The table lists the band gap, minimum optical phonon frequency, heat capacity at 300 K and mean nearest-neighbour distance of 10 crystals that contain sulfur, calculated with PBEsol in VASP.

| crystal | band gap (eV) | min. optical phonon at Γ (cm⁻¹) | isobaric heat capacity at 300 K (J/(K·mol of atoms)) | mean nearest-neighbour distance (Å) |
|---|---|---|---|---|
| TlCu2S2 (I4/mmm) | 0.000 | 36.1 | 25.1 | 2.51 |
| CsYS2 (R-3m) | 1.964 | 63.8 | 24.0 | 2.92 |
| PdSbS (P2_13) | 0.000 | 75.0 | 23.9 | 2.51 |
| NaYS2 (R-3m) | 2.139 | 127.7 | 23.7 | 2.76 |
| KLiS (P4/nmm) | 3.138 | 110.8 | 23.3 | 2.73 |
| MoTeS (F-43m) | 0.000 | 84.6 | 23.3 | 2.51 |
| InAgS2 (I-42d) | 0.278 | 31.8 | 23.1 | 2.49 |
| BeCd2Te2S (I-4m2) | 0.932 | 45.5 | 23.0 | 2.51 |
| Mg3ZnS4 (P-43m) | 2.864 | 105.0 | 22.1 | 2.38 |
| SiS2 (P4_12_12) | 2.125 | 57.6 | 20.8 | 2.12 |

Across the table, the heat capacity at 300 K tends to be higher in crystals whose mean nearest-neighbour distance is larger. The tendency does not hold for NaYS2 and TlCu2S2. Although the mean nearest-neighbour distance of NaYS2, 2.76 Å, is larger than that of TlCu2S2, 2.51 Å, its heat capacity at 300 K of 23.7 J/(K·mol of atoms) is lower than the 25.1 J/(K·mol of atoms) of TlCu2S2. The highest heat capacity at 300 K in the table belongs to TlCu2S2, at 25.1 J/(K·mol of atoms), and the lowest to SiS2, at 20.8 J/(K·mol of atoms). Measured band gaps are usually larger than those calculated with PBEsol.